Below, 15 point defects in crystals that contain strontium are listed together with their substitution energy and maximum atomic spin moment, which were obtained from PBEsol calculations in the unnamed code.

| crystal | crystal structure | defect | substitution energy (eV) | max. spin moment of an atom (μB) |
|---|---|---|---|---|
| Sr3V2O8 | R-3m | Rb-doped, cell of 52 atoms | 5.34 | 0.1 |
| Sr2ZnMoO6 | I4/m | V-doped, cell of 40 atoms | 0.94 | 0.1 |
| Sr2MgB2S6 | C2/m | P-doped, cell of 33 atoms | 2.31 | 0.2 |
| SrN6 | Fddd | S-doped, cell of 42 atoms | 1.34 | 0.2 |
| SrLu2O4 | Cmcm | In-doped, cell of 28 atoms | 4.66 | 0.2 |
| SrTiGeO5 | P2_1/c | Ga-doped, cell of 32 atoms | 1.78 | 0.2 |
| Sr3Al2O6 | I4/mmm | P-doped, cell of 44 atoms | 7.64 | 0.4 |
| SrS | rock salt | N-doped, cell of 54 atoms | 4.97 | 0.8 |
| SrSnO3 | Imma | V-doped, cell of 30 atoms | -1.82 | 0.8 |
| SrRuO3 | Imma | Ca-doped, cell of 30 atoms | 0.07 | 0.9 |
| SrRuTeO6 | P312 | F-doped, cell of 27 atoms | -0.69 | 1.1 |
| Sr2HfRuO6 | I4/m | Na-doped, cell of 30 atoms | 3.02 | 1.2 |
| Sr3MnN3 | P6_3/m | S-doped, cell of 28 atoms | -0.46 | 1.2 |
| SrTiO3 | I4/mcm | Rh-doped, cell of 40 atoms | 9.31 | 2.1 |
| Sr2TiFeO6 | P4/mmm | Sn-doped, cell of 40 atoms | 5.16 | 2.6 |

Across these crystals, the maximum atomic spin moment gives no clear indication of the substitution energy. The mean substitution energy is 5.42 eV for the 3 crystals that contain titanium and 2.28 eV for all others. The defect energies are calculated for neutral defects, with atoms exchanged with the pure elements.